Calculations with PBEsol in the unnamed plane-wave code gave the density of states near the Fermi level, distance to the site's neighbours and substitution energy of 19 point defects in crystals that contain copper, which are listed in the table.

| crystal | crystal structure | defect | DOS within 0.4 eV of the Fermi level (states/eV per atom) | mean distance to neighbours (Å) | substitution energy (eV) |
|---|---|---|---|---|---|
| Cu3AsSe4 | I-42m | Sb-doped, cell of 32 atoms | 0.400 | 2.5459 | 0.796 |
| CuAsS | Pnma | Cl-doped, cell of 24 atoms | 0.205 | 2.5091 | 0.408 |
| CuAu2Sn3 | P-3m1 | Pb-doped, cell of 36 atoms | 0.330 | 2.8556 | 0.399 |
| CuRh2Si | Heusler | Ni-doped, cell of 32 atoms | 0.554 | 2.5011 | 0.315 |
| Al5NiCu2Ag2 | Cm | Zn-doped, cell of 30 atoms | 0.259 | 2.5853 | 0.281 |
| CuRh2Se4 | spinel | As-doped, cell of 28 atoms | 0.374 | 2.3919 | 0.277 |
| CoCuSi2 | Pmc2_1 | Ni-doped, cell of 32 atoms | 0.316 | 2.3314 | 0.269 |
| Cu3AsS4 | Pmn2_1 | Br-doped, cell of 32 atoms | 0.356 | 2.5846 | 0.133 |
| Cu3SbS4 | I-42m | Bi-doped, cell of 32 atoms | 0.406 | 2.6098 | 0.131 |
| CuAg5Sn2 | Pm | Au-doped, cell of 32 atoms | 0.270 | 2.9174 | -0.147 |
| Al2Ni3Cu3 | P-4m2 | Pd-doped, cell of 32 atoms | 0.377 | 2.5681 | -0.239 |
| CuAu | P4/mmm | Zn-doped, cell of 32 atoms | 0.291 | 2.7458 | -0.378 |
| Al5FeCu4 | P4/mmm | Ru-doped, cell of 40 atoms | 0.308 | 2.5037 | -0.584 |
| Al4CuW | Cmme | Fe-doped, cell of 36 atoms | 0.406 | 2.5331 | -0.632 |
| V3Cu2 | I4/mmm | Pd-doped, cell of 25 atoms | 0.789 | 2.7207 | -0.679 |
| Cu2GeS3 | Imm2 | Si-doped, cell of 30 atoms | 0.141 | 2.1787 | -0.720 |
| TiAlCu2 | Heusler | Ni-doped, cell of 32 atoms | 0.429 | 2.5505 | -0.745 |
| Cu3SbSe4 | I-42m | Sn-doped, cell of 32 atoms | 0.386 | 2.5899 | -0.896 |
| CaCuO2 | P4/mmm | Sc-doped, cell of 32 atoms | 0.165 | 2.3050 | -1.428 |

Of all entries, Pd-doped V3Cu2 gave the highest density of states near the Fermi level (0.789 states/eV per atom) and Si-doped Cu2GeS3 the lowest (0.141 states/eV per atom). Sorting by the density of states near the Fermi level did not bring the distance to the site's neighbours into any clear order here.

The defect energies assumed neutral defects and exchange of atoms with the pure elements.